Films with (010) faces: ionisation energy and electron affinity

The following table collects calculated values of the ionisation energy and electron affinity for 11 films with (010) faces. Each value was obtained with PBE, as implemented in GPAW.

```
crystal	crystal structure	film	ionisation energy (eV)	electron affinity (eV)
GeSnO4(010)	P2_12_12	10.2 Å	7.444	6.10
RuP4(010)	P-1	13.2 Å	5.163	5.02
LiBC5(010)	–	12 Å, C at the surface	5.210	4.95
Si6GeC(010)	Cm	7.4 Å	4.938	4.90
Ag2S(010)	Cmcm	11.1 Å	5.511	4.13
Al3GaAs3P(010)	Cm	4.0 Å	5.492	3.52
Mg2CdHgTe4(010)	Cm	4.7 Å	5.558	3.34
Sc3InN4(010)	C2/m	6.5 Å	4.177	3.18
BaI2(010)	Pnma	5.4 Å	6.724	2.54
Sr2Si(010)	Pnma	10.3 Å	2.589	2.48
Cs2BrCl(010)	C2/m	12.8 Å	5.262	1.45
```

No clear trend connects the electron affinity with the ionisation energy here. The ionisation energy ranges from 2.589 eV for Sr2Si(010) to 7.444 eV for GeSnO4(010).